Crystals that contain manganese, maximum atomic spin moments

For 14 crystals that contain manganese, we calculated the maximum atomic spin moments with RPBE, using GPAW. The results are collected in the following table. The crystal structures had been relaxed with PBEsol before these calculations. Keep in mind that the mean atomic mass comes from the chemical formula, not from the calculations.

```
crystal	max. spin moment of an atom (μB)	mean atomic mass (u)
Ba3Mn2O8 (R-3m)	1.585	50.0
HfNb2MnP2 (Pmn2_1)	1.934	80.2
Mn2CoNiSi2 (P-3m1)	2.405	47.3
MnO2 (P4_2/mnm)	2.484	29.0
Mn4ZnCdO8 (F222)	3.478	37.5
SrMnSbF (P4/nmm)	3.498	70.8
MnPd (CsCl type)	3.861	80.7
MnCu2SnS4 (I-42m)	3.957	53.6
MnTe (I-4m2)	3.991	91.3
MnCdTe2 (Cm)	4.059	105.6
Ti2MnFeO6 (R3)	4.220	30.3
Mn2MoSiO7 (Cm)	4.233	31.4
Mn2WSiO7 (Cm)	4.324	39.4
ZrTiMn2O6 (R3)	4.339	34.5
```

The maximum atomic spin moment is largest for ZrTiMn2O6 (4.339 μB) and smallest for Ba3Mn2O8 (1.585 μB). There is no clear connection between the maximum atomic spin moment and the mean atomic mass of these crystals. Compare Mn4ZnCdO8 and SrMnSbF: with a maximum atomic spin moment of 3.478 μB and 3.498 μB, they are very close, yet the mean atomic mass is 37.5 u for one and 70.8 u for the other.